### Survey of density and volume per atom across crystals that contain palladium

This section reports calculated density and volume per atom for 15 crystals that contain palladium. All values come from PET-MAD-S 1.6 calculations carried out in UPET 0.3.1. It should be borne in mind that some of these crystals exist only on paper, as calculations such as these cannot establish whether each can be made.

```
crystal              density (g/cm³)  volume per atom (Å³)
Pd8Si7Ge (Pm)                  7.795                 14.92
Zn2PdPt (Pmmm)                12.776                 14.05
InPd4Ge (P-6m2)               10.711                 15.84
Ti4PdSi (P-6m2)                5.772                 15.63
NiPdSi2 (P4mm)                 7.154                 12.84
PdS (P4_2/mmc)                 6.121                 18.78
PdPt7Si7Ge (Pm)               11.832                 15.27
Sr2Pd4SbAs2P (P4mm)            7.398                 20.28
TiPd (CsCl type)               8.139                 15.74
TiZnCdPd (Pmm2)                8.424                 16.37
Zn2AlPd (F-43m)                7.742                 14.16
Pd6SiGe2 (P-62m)              10.197                 14.69
PdPt2 (I4/mmm)                18.033                 15.24
PdIrGe (P6_3/mmc)             14.187                 14.49
La2Pd3IrGe4 (P4mm)             9.307                 19.27
```

- In this table the density and the volume per atom vary without any obvious connection to one another.
- Density equals mean atomic mass over volume per atom. When these are given in u and Å³ respectively, the result is multiplied by 1.6605 to express it in g/cm³.
- The volume per atom ranges from 12.84 Å³ for NiPdSi2 up to 20.28 Å³ for Sr2Pd4SbAs2P.